# Calculated density of states near the Fermi level and work function for films that contain sulfur

We calculate the density of states near the Fermi level and work function of 14 films that contain sulfur with PBE, running SIESTA 5.4.2, and collect the results in this table. Before these calculations, we relax all crystal structures with PBEsol.

```
crystal	crystal structure	film	DOS within 0.2 eV of the Fermi level (states/eV per atom)	work function (eV)
NiS(001)	rock salt	4.7 Å	0.98	4.984
TiS(10-10)	NiAs type	11.1 Å	0.81	3.712
Ti3S4(0001)	P6_3/m	6.7 Å	0.80	4.504
TlFeNiS2(100)	I-4m2	3.7 Å	0.79	4.589
Hf2S(10-10)	P6_3/mmc	11.6 Å	0.70	3.427
MnCoS2(10-10)	P-3m1	8.5 Å	0.63	4.890
NbVS4(010)	Cmmm	16.6 Å	0.61	5.366
Ti2S2O(11-20)	P-6m2	6.7 Å	0.60	4.025
NiCuSe2S2(110)	P2/m	5.8 Å	0.60	5.058
NiS2(001)	Pa-3	5.5 Å	0.53	4.832
Hf3S4(001)	C2/m	11.2 Å	0.46	3.576
NiSbS(001)	P2_13	11.7 Å	0.43	4.550
CuAsS(010)	Pnma	7.5 Å	0.30	4.962
BaTaS3(10-10)	P6_3/mmc	17.7 Å	0.28	2.885
```

The density of states near the Fermi level ranges from 0.28 states/eV per atom for BaTaS3(10-10) to 0.98 states/eV per atom for NiS(001). Knowing the density of states near the Fermi level of a crystal here tells little about its work function. NbVS4(010) and Ti2S2O(11-20) match closely in density of states near the Fermi level (0.61 states/eV per atom against 0.60 states/eV per atom) and still differ clearly in work function (5.366 eV against 4.025 eV).